### Mean nearest-neighbour distance, density, bulk modulus and shear modulus, crystals that contain gallium

Entries: 9 crystals that contain gallium. For each, mean nearest-neighbour distance, density, bulk modulus and shear modulus as calculated with PBE+D3 (GPAW 26.7.0).

```
crystal	structure	mean nearest-neighbour distance (Å)	density (g/cm³)	bulk modulus (GPa)	shear modulus (GPa)
GaAs	wurtzite	2.4777	5.1	66.51	40.1
Al2GaAsP2	Imm2	2.3909	3.4	79.38	45.0
Al2GaP3	Imm2	2.3742	2.9	84.63	47.5
GaSb	wurtzite	2.6672	5.4	49.20	29.3
GaAs	zinc blende	2.4804	5.1	66.55	40.6
Ga4Te3S	P3m1	2.5326	5.0	26.43	15.2
Al2GaAs3	Imm2	2.4699	4.1	69.44	40.2
GaP	R-3m	2.3106	4.0	76.72	50.1
GaP	zinc blende	2.3867	4.0	82.41	49.4
```

Where the mean nearest-neighbour distance is larger, the shear modulus is mostly lower. Counterexample: mean nearest-neighbour distance of GaSb is larger than that of Ga4Te3S (2.6672 Å, 2.5326 Å), yet the shear modulus of GaSb is higher (29.3 GPa, 15.2 GPa). Crystals that contain phosphorus: 4, mean shear modulus 48.0 GPa. All others: mean 33.1 GPa. GaP (R-3m) has the highest shear modulus in the table, 50.1 GPa. Ga4Te3S has the lowest, 15.2 GPa.